# Table of mean nearest-neighbour distance, bulk modulus and longitudinal speed of sound for crystals of space group I-4

The data set covers 12 crystals of space group I-4. For each crystal it gives mean nearest-neighbour distance, bulk modulus and longitudinal speed of sound, calculated with PET-MAD-S 1.6 using UPET.

| crystal | mean nearest-neighbour distance (Å) | bulk modulus (GPa) | longitudinal speed of sound (km/s) |
|---|---|---|---|
| Cu2HgSnTe4 | 2.6402 | 46.83 | 3.264 |
| GaCu2BS4 | 2.0764 | 92.67 | 6.009 |
| YGaAg2H8 | 1.8175 | 50.26 | 3.786 |
| Hg5Te4Se | 2.7713 | 39.58 | 2.675 |
| BeCdGe2As4 | 2.3733 | 65.42 | 4.688 |
| MgCu2SnTe4 | 2.6372 | 45.40 | 3.545 |
| SiGe4SnN8 | 1.8142 | 203.31 | 7.732 |
| ScInAg2S4 | 2.4804 | 54.26 | 3.951 |
| Al4GaSb5 | 2.6729 | 50.53 | 4.394 |
| CuAgHgGeS4 | 2.3342 | 62.63 | 4.012 |
| BeCdSn2P4 | 2.3364 | 69.46 | 5.191 |
| Zn2GeSnAs4 | 2.4720 | 61.14 | 4.494 |

The longitudinal speed of sound ranges from 2.675 km/s for Hg5Te4Se to 7.732 km/s for SiGe4SnN8. A higher bulk modulus tends to go with a higher longitudinal speed of sound. Cu2HgSnTe4 and MgCu2SnTe4 run against this tendency. The bulk modulus of Cu2HgSnTe4 is higher, at 46.83 GPa against 45.40 GPa. Yet its longitudinal speed of sound is lower, at 3.264 km/s against 3.545 km/s. The mean longitudinal speed of sound is 3.161 km/s for the 3 crystals that contain tellurium. For the remaining crystals it is 4.917 km/s.

Whether all of these crystals can be made is not shown by these calculations. Some have never been made.